### Mean nearest-neighbour distance and electron affinity of films that contain phosphorus

Below are 7 films that contain phosphorus. For each one the mean nearest-neighbour distance and electron affinity were calculated with PBE, using CP2K.

| crystal | crystal structure | film | mean nearest-neighbour distance (Å) | electron affinity (eV) |
|---|---|---|---|---|
| YPbPSe(110) | P4/mmm | 5.9 Å | 2.8055 | 3.1 |
| YPbPS(110) | P4/mmm | 8.7 Å | 2.8264 | 3.1 |
| Cd2PCl(11-20) | – | 9 Å, P at the surface | 2.5245 | 4.5 |
| AlP(110) | zinc blende | 11.7 Å | 2.3578 | 4.4 |
| Al6AsP4N(100) | – | 8 Å, N at the surface | 2.2040 | 3.9 |
| BP(110) | zinc blende | 14.4 Å | 1.9431 | 5.1 |
| InP(10-10) | wurtzite | 3.6 Å | 2.5264 | 3.8 |

Sort the crystals by mean nearest-neighbour distance. The electron affinity then mostly falls. So a larger mean nearest-neighbour distance tends to mean a smaller electron affinity. Cd2PCl(11-20) has a larger mean nearest-neighbour distance than Al6AsP4N(100) (2.5245 Å against 2.2040 Å). Yet its electron affinity is larger: 4.5 eV against 3.9 eV.